Calculated static permittivity and formation energy for crystals that contain selenium

Listed below are 15 crystals that contain selenium with their static permittivity and formation energy. All values were calculated with PBE in VASP 6.6.1.

<table>
<tr><th>crystal</th><th>structure</th><th>static relative permittivity</th><th>formation energy (eV/atom)</th></tr>
<tr><td>Ba4SeS3</td><td>Pm-3m</td><td>15.87</td><td>−2.102</td></tr>
<tr><td>Ca3Se2S</td><td>P-6m2</td><td>12.67</td><td>−1.985</td></tr>
<tr><td>Ca2SeS</td><td>P-6m2</td><td>8.45</td><td>−1.956</td></tr>
<tr><td>BaMgSe2</td><td>R-3m</td><td>18.20</td><td>−1.535</td></tr>
<tr><td>K8SeO3</td><td>Pm-3m</td><td>11.73</td><td>−0.982</td></tr>
<tr><td>Be4SeS3</td><td>P-43m</td><td>7.50</td><td>−0.981</td></tr>
<tr><td>MgZn2Se3</td><td>P3m1</td><td>9.65</td><td>−0.876</td></tr>
<tr><td>Zn2SeS</td><td>R3m</td><td>10.17</td><td>−0.743</td></tr>
<tr><td>Zn3Se2S</td><td>Imm2</td><td>10.32</td><td>−0.733</td></tr>
<tr><td>ZnBeSe2</td><td>P3m1</td><td>9.06</td><td>−0.698</td></tr>
<tr><td>VCu3SeS3</td><td>R3m</td><td>7.74</td><td>−0.586</td></tr>
<tr><td>Ga2SeS</td><td>Pmn2_1</td><td>12.45</td><td>−0.541</td></tr>
<tr><td>TaCu3Se4</td><td>P-43m</td><td>7.11</td><td>−0.520</td></tr>
<tr><td>In2SeS</td><td>Pmn2_1</td><td>16.16</td><td>−0.489</td></tr>
<tr><td>GeSnSe4</td><td>I-4</td><td>10.74</td><td>−0.284</td></tr>
</table>

Of all crystals listed, BaMgSe2 has the highest static permittivity, at 18.20, and TaCu3Se4 the lowest, at 7.11. In this table, the static permittivity does not follow the formation energy in any clear way.